## A table of density, minimum direct gap and lattice parameter c for crystals of space group P4/mbm that contain iodine

This table collects calculated density, minimum direct gap and lattice parameter c for 7 crystals of space group P4/mbm that contain iodine, obtained with r2SCAN in VASP 6.6.1.

| crystal | density (g/cm³) | minimum direct gap (eV) | c (Å) |
|---|---|---|---|
| KCaI3 | 3.48 | 4.300 | 6.201 |
| KSrI3 | 3.45 | 4.087 | 6.423 |
| KBaI3 | 3.37 | 3.905 | 6.685 |
| Cs2HI | 3.79 | 3.394 | 4.360 |
| CsPbI3 | 4.84 | 1.833 | 6.464 |
| CsSnI3 | 4.41 | 0.629 | 6.336 |
| CsGeI3 | 4.62 | 0.592 | 5.984 |

- The largest minimum direct gap belongs to KCaI3, at 4.300 eV, while CsGeI3 has the smallest, at 0.592 eV.
- Crystals with a larger minimum direct gap mostly have a lower density.
- An exception is KCaI3, whose minimum direct gap of 4.300 eV is larger than that of KBaI3 (3.905 eV), while its density, 3.48 g/cm³, is higher than that of KBaI3, 3.37 g/cm³.
- The series KCaI3 4.300 eV, KSrI3 4.087 eV, KBaI3 3.905 eV differs in only one element, taken further down the same group each time, and the minimum direct gap decreases throughout.
- For the 3 crystals that contain potassium, the mean minimum direct gap comes to 4.097 eV. The remaining crystals have a mean of 1.612 eV.